For 8 crystals of space group P6_3/mmc, the Fermi velocity and density of states near the Fermi level given below were calculated with LDA in FLEUR. Structural relaxation preceded these calculations and used PBEsol. Unlike the other columns, the mean atomic mass comes from the formula, not from the calculations.

```
crystal  mean Fermi velocity (×10⁵ m/s)  DOS within 0.2 eV of the Fermi level (states/eV per atom)  mean atomic mass (u)
Ag                               13.649                                                        0.3                   108
Cd                               11.228                                                        0.3                   112
NbC                               5.870                                                        0.5                    52
AlP                               4.277                                                        0.2                    29
CoSi                              3.523                                                        0.8                    44
Co                                3.036                                                        1.0                    59
Y                                 2.613                                                        1.5                    89
MnSi                              2.361                                                        1.0                    42
```

No crystal in the table exceeds Ag in Fermi velocity, at 13.649 ×10⁵ m/s, and none falls below MnSi, at 2.361 ×10⁵ m/s. The Fermi velocity broadly decreases as the density of states near the Fermi level increases across the table. Compared with AlP, Ag has a higher density of states near the Fermi level (0.3 states/eV per atom against 0.2 states/eV per atom) but a higher Fermi velocity (13.649 ×10⁵ m/s against 4.277 ×10⁵ m/s), contrary to the trend.